Computed minimum direct gaps of crystals that contain sulfur

For 18 crystals that contain sulfur, the minimum direct gaps were calculated at the HSEsol level in the unnamed code. The results are tabulated below. Before these calculations, all structures were relaxed with PBE+D3(BJ). The mean atomic mass column was taken from the formula, not from the calculations.

```
crystal             minimum direct gap (eV)  mean atomic mass (u)
TiSn2Se2S4 (P3m1)                      0.97                 63.50
HfTiS4 (P-3m1)                         1.09                 59.10
Ga8Te2Se3S3 (P3m1)                     1.24                 71.63
Mo2Se3S (P-6m2)                        1.30                 76.81
Sn2Se3S (P3m1)                         1.50                 84.40
SnSeS (P-3m1)                          1.57                 76.58
Zr2Se3S (P3m1)                         1.58                 75.24
HfSeS (P-3m1)                          1.69                 96.51
Ga2SeS (P-6m2)                         1.90                 62.62
W4S3O5 (Cm)                            2.01                 75.96
WTeS (P6_3mc)                          2.04                114.50
WMoS4 (C2/m)                           2.09                 68.01
ZnGa2S4 (R-3m)                         2.19                 47.58
ZrS2 (CdI2 type)                       2.21                 51.78
CrMoSO5 (Pm)                           2.22                 32.50
WSeS (R3m)                             2.28                 98.29
SnS2 (CdI2 type)                       2.53                 60.94
HfS2 (CdI2 type)                       2.61                 80.87
```

The data showed no consistent trend between the mean atomic mass and the minimum direct gap. Similar mean atomic mass did not mean similar minimum direct gap here: TiSn2Se2S4 and Ga2SeS had 63.50 u and 62.62 u, but 0.97 eV and 1.90 eV.